The data set covers 8 point defects in crystals that contain tungsten. For each of them it gives the outward shift of the neighbours and defect formation energy, calculated with PET-OMAD-S using UPET 0.3.1.

| crystal | crystal structure | defect | mean outward shift of neighbours (Å) | defect formation energy (eV) |
|---|---|---|---|---|
| W2Mo | P-3m1 | Mo-on-W antisite, cell of 27 atoms | -0.002 | 0.0 |
| Ti9WGe6 | Amm2 | Ti vacancy (site 1 of 4), cell of 31 atoms | -0.035 | 2.7 |
| Ta3WMo3 | R3m | Ta vacancy (site 3 of 3), cell of 27 atoms | -0.018 | 4.4 |
| RuW | WC type | Ru vacancy, cell of 35 atoms | -0.010 | 3.3 |
| Ti5Ru4W | P4/mmm | W vacancy, cell of 39 atoms | -0.025 | 1.8 |
| WSnO4 | I4_1md | Sn vacancy, cell of 23 atoms | 0.099 | 0.2 |
| HfWO4 | P4/mmm | W-on-Hf antisite, cell of 24 atoms | -0.041 | 5.7 |
| WTeSe | – | Te-on-Se antisite, sheet, cell of 36 atoms | 0.015 | 0.7 |

The largest outward shift of the neighbours in the table belongs to the Sn vacancy in WSnO4, at 0.099 Å, and the smallest to the W-on-Hf antisite in HfWO4, at -0.041 Å. As a tendency, defect formation energy drops as outward shift of the neighbours grows. Entries with a larger outward shift of the neighbours generally show a lower defect formation energy. One exception is the Ta vacancy in Ta3WMo3: its outward shift of the neighbours is larger than that of the Ti vacancy in Ti9WGe6 (-0.018 Å against -0.035 Å), yet its defect formation energy is higher, at 4.4 eV against 2.7 eV.